### Results for sheets that contain bismuth: minimum direct gap and mean nearest-neighbour distance

We calculated the minimum direct gap and mean nearest-neighbour distance of 16 sheets that contain bismuth with PBE+D3, using CP2K, and the results are given below.

| crystal | form | minimum direct gap (eV) | mean nearest-neighbour distance (Å) |
|---|---|---|---|
| BiSbTe3 | 2 layers | 0.5 | 3.082 |
| Bi2S3 | 2 layers | 0.7 | 2.805 |
| Bi2Te3 | 2 layers | 0.6 | 3.126 |
| Bi2S2O | single layer | 1.0 | 2.528 |
| Bi2Se3 | single layer | 1.3 | 2.924 |
| Bi2TeSeS | single layer | 1.3 | 2.923 |
| Bi3SbTe4SeS | single layer | 1.2 | 2.982 |
| Bi2Se2S | 2 layers | 0.6 | 2.899 |
| Bi3SbTe6 | single layer | 1.1 | 3.088 |
| InBi3Te4SeS | single layer | 1.0 | 2.938 |
| InBi2SbS6 | 2 layers | 1.0 | 2.589 |
| BiSbTe2Se | single layer | 1.1 | 3.015 |
| Bi3AsTe4SeS | single layer | 1.0 | 2.905 |
| BiSbS3 | single layer | 1.0 | 2.728 |
| InBiSe3 | single layer | 0.7 | 2.791 |
| BiSbSe3 | single layer | 1.0 | 2.861 |

For mean nearest-neighbour distance, the extremes were Bi2Te3 at 3.126 Å and Bi2S2O at 2.528 Å. We saw no clear link between the mean nearest-neighbour distance and the minimum direct gap of these crystals.